## Calculated distance to the site's neighbours and change in volume per atom for point defects in crystals that contain antimony

The following table gives the distance to the site's neighbours and change in volume per atom of 14 point defects in crystals that contain antimony. The values are results of PBEsol calculations carried out in VASP 6.6.1.

| crystal | crystal structure | defect | mean distance to neighbours (Å) | change in volume (%) |
|---|---|---|---|---|
| Al2Ga2Sb3P | Pm | 8.33% Sn | 2.63 | -0.25 |
| CuSbS2 | Pnma | Ge-doped, cell of 32 atoms | 2.51 | 0.35 |
| Zr3Ni3Sb4 | I-43d | 12.5% Sn | 2.52 | 0.25 |
| AlGaIn2Sb4 | I-42m | Mg-doped, cell of 32 atoms | 2.76 | 0.85 |
| GaAlSb2 | R3m | Pb-doped, cell of 28 atoms | 2.92 | 2.72 |
| Ge2Sb2Te5 | Cm | Al-doped, cell of 36 atoms | 2.87 | -0.70 |
| LuNiSb | half-Heusler | Cu-doped, cell of 24 atoms | 2.72 | 0.58 |
| In4SbAsP2 | P-42m | Si-doped, cell of 32 atoms | 2.54 | -1.73 |
| AlGa2SbP2 | P3m1 | Ge-doped, cell of 24 atoms | 2.41 | 0.52 |
| Al3InSb4 | P-43m | As-doped, cell of 32 atoms | 2.55 | -1.44 |
| NaBeSb | P6_3/mmc | Al-doped, −1.6% biaxial strain in the (0001) plane, cell of 24 atoms | 2.51 | 1.54 |
| Ga5Sb3As2 | R3m | Sn-doped, cell of 30 atoms | 2.58 | -0.22 |
| ScNiSb | half-Heusler | 25% Ag | 2.75 | 5.22 |
| Al3Ga2Sb5 | R3m | Si-doped, cell of 30 atoms | 2.64 | 0.27 |

The distance to the site's neighbours and the change in volume per atom show no evident connection here. The largest change in volume per atom belongs to ScNiSb with 25% Ag (5.22 %) and the smallest to Si-doped In4SbAsP2 (-1.73 %).